Calculations with PET-MAD-S 1.6+D3(BJ) in UPET were carried out for 16 crystals of three elements. The table gives the resulting mean nearest-neighbour distance and density. The mean atomic mass is obtained from the composition and does not depend on the calculations.

| crystal | structure | mean nearest-neighbour distance (Å) | mean atomic mass (u) | density (g/cm³) |
|---|---|---|---|---|
| Al2TeSe | P-6m2 | 2.545 | 65.1 | 3.87 |
| TiBrN | Pmmn | 2.196 | 47.3 | 4.32 |
| CdHgCl4 | P-4m2 | 2.533 | 75.8 | 4.98 |
| RbCdF3 | cubic perovskite | 2.378 | 51.0 | 5.00 |
| V2CdO6 | Fm-3m | 1.932 | 34.5 | 5.11 |
| BaZn2F6 | P-3m1 | 2.093 | 42.5 | 5.20 |
| Mo2SeS3 | P-3m1 | 2.426 | 61.2 | 5.49 |
| ZnSnO2 | Pmm2 | 2.044 | 54.0 | 5.51 |
| Ga4PN3 | P-43m | 2.027 | 44.0 | 5.52 |
| Cd2TeSe | Ima2 | 2.694 | 107.8 | 5.70 |
| La2Ti2O7 | Fd-3m | 2.058 | 44.1 | 5.75 |
| CaCd2As2 | P-3m1 | 2.757 | 82.9 | 5.83 |
| SrPbF4 | P4/nmm | 2.322 | 61.8 | 6.42 |
| BiSI | Pnma | 2.800 | 122.6 | 6.57 |
| Cu5Ag3O4 | Cm | 1.885 | 58.8 | 6.91 |
| YNiSb | half-Heusler | 2.723 | 89.8 | 7.19 |

There is a general tendency for the mean atomic mass to be higher in crystals with a larger mean nearest-neighbour distance. The tendency does not hold for BaZn2F6 and Cu5Ag3O4: with 2.093 Å the mean nearest-neighbour distance of BaZn2F6 is larger than the 1.885 Å of Cu5Ag3O4, while the mean atomic mass of BaZn2F6, 42.5 u, is lower than that of Cu5Ag3O4, 58.8 u. At the two ends of the range in mean nearest-neighbour distance are Cu5Ag3O4, with 1.885 Å, and BiSI, with 2.800 Å.